The table lists mean nearest-neighbour distance and surface energy for 15 films with (110) faces. All values were calculated at the EAM level with LAMMPS.

| crystal | crystal structure | film | mean nearest-neighbour distance (Å) | surface energy (J/m²) |
|---|---|---|---|---|
| TiAl(110) | P4/mmm | 4.0 Å | 2.8012 | 1.3 |
| Ta2W(110) | P4/mmm | 6.9 Å | 2.7711 | 2.1 |
| TiMo8(110) | I4/mmm | 13.3 Å | 2.7179 | 2.2 |
| WMo2(110) | I4/mmm | 11.1 Å | 2.7089 | 2.3 |
| Ta2CoMo(110) | Heusler | 8.8 Å | 2.6613 | 2.0 |
| NiAg2Pd(110) | Pmmm | 6.9 Å | 2.6529 | 1.2 |
| PdPt(110) | I4_1/amd | 7.0 Å | 2.6510 | 2.2 |
| CoAu(110) | P4/mmm | 7.8 Å | 2.6186 | 1.4 |
| CuAu3(110) | P4/mmm | 4.1 Å | 2.5926 | 1.5 |
| TaAlCo2(110) | Heusler | 8.3 Å | 2.5763 | 1.6 |
| FePt(110) | P4/mmm | 5.7 Å | 2.5705 | 2.7 |
| FeCoPt2(110) | Pmmm | 6.5 Å | 2.5502 | 2.5 |
| CoCu3(110) | Fm-3m | 8.1 Å | 2.4809 | 1.6 |
| FeNi5(110) | Pmmm | 4.0 Å | 2.4502 | 1.6 |
| FeCo(110) | CsCl type | 15.8 Å | 2.4406 | 1.8 |

Of all entries, TiAl(110) has the largest mean nearest-neighbour distance, 2.8012 Å. FeCo(110) has the smallest one, 2.4406 Å. Sorting by mean nearest-neighbour distance does not bring any clear order into the surface energy.